Here we summarize HSEsol calculations in VASP 6.6.1 of the band gaps for 16 crystals of space group I-4. The structures used here come from an earlier relaxation with PBEsol. Note that the mean atomic mass comes from the formula alone, not from the calculations.

| crystal | mean atomic mass (u) | band gap (eV) |
|---|---|---|
| VBO4 | 21 | 4.322 |
| Al2AsPO8 | 24 | 6.556 |
| Mg4SiSnO8 | 27 | 4.539 |
| ZrTiGe2O8 | 34 | 4.262 |
| ZrHfTiGeO8 | 43 | 4.847 |
| MgCu2SnS4 | 50 | 1.433 |
| ZrHf2TiO8 | 52 | 5.012 |
| GeSnS4 | 53 | 3.030 |
| GaInCu2S4 | 55 | 1.634 |
| LiZnPSe4 | 60 | 2.512 |
| GaInCu2Se4 | 78 | 0.999 |
| GaInCu2Te4 | 103 | 1.045 |
| GaCuI4 | 107 | 2.757 |
| ZnGaInTe4 | 109 | 1.671 |
| GeSnTe4 | 117 | 0.259 |
| Tl2CdTe4 | 147 | 0.408 |

The band gap spans from 0.259 eV for GeSnTe4 to 6.556 eV for Al2AsPO8. On the whole, a larger band gap goes with a lower mean atomic mass, but not in every case. Compare GaCuI4 and MgCu2SnS4. The band gap is larger for GaCuI4 (2.757 eV against 1.433 eV), but the mean atomic mass of GaCuI4 is higher (107 u against 50 u), contrary to the trend. Crystals that contain oxygen, 6 in this table, average 4.923 eV in band gap, while the others average 1.575 eV. Along GaInCu2S4 1.634 eV, GaInCu2Se4 0.999 eV, GaInCu2Te4 1.045 eV, where one element moves down its group, the band gap shows no steady trend.